The table lists the distance to the site's neighbours and substitution energy of 9 phosphorus-doped crystals, all calculated with MACE-MPA-0+D3(BJ) in MACE.

<table>
<tr><th>crystal</th><th>crystal structure</th><th>defect</th><th>mean distance to neighbours (Å)</th><th>substitution energy (eV)</th></tr>
<tr><td>Sb4Te5Se</td><td>P2/m</td><td>P-doped, cell of 40 atoms</td><td>2.91</td><td>1.31</td></tr>
<tr><td>Bi4Te3S3</td><td>–</td><td>P-doped, sheet, cell of 20 atoms</td><td>2.74</td><td>1.40</td></tr>
<tr><td>Sc2BiSbTe2Se4</td><td>P1</td><td>P-doped, cell of 30 atoms</td><td>2.65</td><td>0.66</td></tr>
<tr><td>SbSeI</td><td>Pnma</td><td>P-doped, cell of 24 atoms</td><td>2.63</td><td>1.32</td></tr>
<tr><td>In2CdSe4</td><td>P-42m</td><td>P-doped, cell of 28 atoms</td><td>2.50</td><td>1.74</td></tr>
<tr><td>HfTi3O8</td><td>C222</td><td>P-doped, cell of 36 atoms</td><td>2.33</td><td>7.23</td></tr>
<tr><td>Ga2InN3</td><td>R3</td><td>P-doped, cell of 24 atoms</td><td>2.32</td><td>1.19</td></tr>
<tr><td>CdCu2GeSe4</td><td>I-42m</td><td>P-doped, cell of 32 atoms</td><td>2.29</td><td>0.69</td></tr>
<tr><td>SiC</td><td>wurtzite</td><td>P-doped, −0.75% biaxial strain in the (0001) plane, cell of 36 atoms</td><td>1.82</td><td>1.14</td></tr>
</table>

The distance to the site's neighbours and the substitution energy show no evident connection here. Each defect is neutral, and its energy is referred to the pure elements as the source or sink of atoms.